The effective electron mass and shear modulus of selected crystals that contain germanium, as calculated

For 10 crystals that contain germanium, we report the effective electron mass and shear modulus as obtained from calculations with PBEsol, run in the unnamed code.

| crystal | electron mass (mₑ) | shear modulus (GPa) |
|---|---|---|
| Ge3CO8 (C2) | 0.490 | 32.74 |
| LaYGe2O7 (C2) | 0.461 | 33.31 |
| Ge3Sn3N8 (Pm) | 0.159 | 47.69 |
| Ti4PdPt3Ge4 (P-43m) | 0.542 | 61.87 |
| Ge3N4 (P31c) | 0.253 | 90.28 |
| SiGe3Sn4O16 (Immm) | 0.208 | 110.18 |
| SiGeSn2O8 (P-1) | 0.238 | 117.77 |
| ZrSi2GeO8 (Pm) | 0.660 | 142.56 |
| SiGeSnN4 (Cm) | 0.279 | 156.59 |
| ZrSi4GeN8 (C2/m) | 0.336 | 171.22 |

Of all entries, ZrSi4GeN8 has the highest shear modulus, at 171.22 GPa, while Ge3CO8 has the lowest shear modulus, at 32.74 GPa. In this table, the effective electron mass and the shear modulus show no clear relation to each other. The 5 crystals that contain silicon have a mean shear modulus of 139.66 GPa, compared with 53.18 GPa for the rest.